Minimum direct gap, surface energy and ionisation energy of films with (111) faces

Listed below are 9 films with (111) faces together with their minimum direct gap, surface energy and ionisation energy. These quantities were computed at the PBEsol level, and Quantum ESPRESSO was used for all calculations.

```
crystal        crystal structure    film  minimum direct gap (eV)  surface energy (J/m²)  ionisation energy (eV)
LaB6(111)                  Pm-3m   4.8 Å                      0.3                    1.9                    4.12
Cu2O(111)                  Pn-3m   9.8 Å                      0.6                    0.9                    4.86
Mg2Sn(111)          antifluorite  11.7 Å                      1.0                    0.5                    3.41
Mg3P2(111)                 Pn-3m   6.9 Å                      1.4                    0.5                    4.27
Cs2GeCl6(111)              Fm-3m   5.9 Å                      2.5                    0.1                    6.56
Ca2OsH6(111)               Fm-3m  12.4 Å                      2.7                    0.6                    3.89
CdF2(111)               fluorite   6.2 Å                      3.4                    0.4                    8.25
PbF2(111)               fluorite  13.6 Å                      4.3                    0.2                    6.57
SrF2(111)               fluorite   9.9 Å                      6.5                    0.4                    7.74
```

A larger minimum direct gap is generally accompanied by a lower surface energy, although the trend is not strict. An exception is found for SrF2(111) and Cs2GeCl6(111). The minimum direct gap of SrF2(111) is larger (6.5 eV against 2.5 eV), yet its surface energy is higher (0.4 J/m² against 0.1 J/m²).